**Degree of spin polarisation near the Fermi level, formation energy and net spin moment per atom for a set of crystals of four elements**

Calculated degree of spin polarisation near the Fermi level, formation energy and net spin moment per atom are given for 7 crystals of four elements. The calculations used PBE and were run in Quantum ESPRESSO.

```json
[
  {"crystal": "BaCoSeO (Cmcm)", "degree of spin polarisation (%)": 92.4, "formation energy (eV/atom)": -1.382, "net moment per atom (μB)": 0.750},
  {"crystal": "ZrHfCr3N5 (Imm2)", "degree of spin polarisation (%)": 4.7, "formation energy (eV/atom)": -0.924, "net moment per atom (μB)": 0.787},
  {"crystal": "CrCoCl2F2 (Cmmm)", "degree of spin polarisation (%)": 100.0, "formation energy (eV/atom)": -1.409, "net moment per atom (μB)": 0.167},
  {"crystal": "Mg2Mn6CN (P4/mmm)", "degree of spin polarisation (%)": 27.2, "formation energy (eV/atom)": -0.081, "net moment per atom (μB)": 1.037},
  {"crystal": "FeCoNi3Pt3 (P-4m2)", "degree of spin polarisation (%)": 70.6, "formation energy (eV/atom)": -0.121, "net moment per atom (μB)": 1.048},
  {"crystal": "ZrTi3CrN5 (I4mm)", "degree of spin polarisation (%)": 10.8, "formation energy (eV/atom)": -1.441, "net moment per atom (μB)": 0.237},
  {"crystal": "Ba2TiTaO6 (P4/mmm)", "degree of spin polarisation (%)": 6.7, "formation energy (eV/atom)": -3.015, "net moment per atom (μB)": 0.021}
]
```

Mg2Mn6CN has the highest formation energy in this set (-0.081 eV/atom). The lowest value is that of Ba2TiTaO6 (-3.015 eV/atom). In general, the formation energy is higher where the net spin moment per atom is larger. The relation is a tendency, not a rule. FeCoNi3Pt3 and Mg2Mn6CN do not follow this tendency. FeCoNi3Pt3 has the larger net spin moment per atom (1.048 μB against 1.037 μB), but its formation energy (-0.121 eV/atom) is lower than that of Mg2Mn6CN (-0.081 eV/atom).